## Calculated density of states near the Fermi level and volume per atom of crystals of space group P-3m1 that contain bismuth

For 9 crystals of space group P-3m1 that contain bismuth, the density of states near the Fermi level and volume per atom were calculated in VASP at the PBE level and are listed below. The mean atomic mass is not a calculated result. It follows directly from the formula.

```
crystal  DOS within 0.2 eV of the Fermi level (states/eV per atom)  mean atomic mass (u)  volume per atom (Å³)
MnNiBi2                                                        0.7                 132.9                  21.7
Cu3Bi2                                                         0.4                 121.7                  22.0
ZnNiBi2                                                        0.5                 135.5                  22.4
Pt3Bi2                                                         0.6                 200.6                  22.9
NiAuBi2                                                        0.5                 168.4                  23.1
Ag3Bi2                                                         0.4                 148.3                  25.0
Au3Bi2                                                         0.5                 201.8                  25.2
NbBiTe2                                                        0.9                 139.3                  28.3
Hg3Bi2                                                         0.3                 203.9                  34.3
```

Volume per atom ranges from 21.7 Å³ for MnNiBi2 up to 34.3 Å³ for Hg3Bi2. By and large, volume per atom increases along with mean atomic mass across these crystals. Against the tendency, Pt3Bi2 shows a higher mean atomic mass than NbBiTe2 (200.6 u vs. 139.3 u), while its volume per atom is smaller (22.9 Å³ vs. 28.3 Å³). Each step in Cu3Bi2 22.0 Å³, Ag3Bi2 25.0 Å³, Au3Bi2 25.2 Å³ swaps one element for a heavier member of the same group, and each step raises the volume per atom.

PBE usually gives volumes slightly larger than measured, and so densities slightly too low.